# Crystals of four elements and their calculated volume per atom and bulk modulus

We calculate the volume per atom and bulk modulus of 9 crystals of four elements with SevenNet-l3i5+D3(BJ), using SevenNet, and collect the values in the table below.

| crystal | volume per atom (Å³) | bulk modulus (GPa) |
|---|---|---|
| YTaBr7Cl (P1) | 32.1 | 12 |
| Zn3CdHg2S6 (Cm) | 22.5 | 64 |
| K2AgAuO4 (P-1) | 15.6 | 54 |
| Ba5Ta2Nb2O15 (P-3m1) | 14.6 | 118 |
| Ba2TiPbO6 (Fm-3m) | 14.5 | 142 |
| SrTi2PbO6 (Amm2) | 12.4 | 115 |
| MgHfTiO5 (C2/m) | 12.4 | 156 |
| SiGe2Sn3N8 (Cm) | 11.5 | 203 |
| Al3InP2O10 (P1) | 10.4 | 105 |

The table shows a general tendency for the bulk modulus to decrease as the volume per atom increases, although not in every case. Ba2TiPbO6 and Al3InP2O10 go against this tendency: Ba2TiPbO6 has the larger volume per atom (14.5 Å³ against 10.4 Å³), yet its bulk modulus is higher (142 GPa against 105 GPa). The 6 crystals that contain oxygen have a mean volume per atom of 13.3 Å³, the others a mean of 22.0 Å³.

Calculations of this kind do not show whether all of these crystals can be made, and some of them exist only on paper.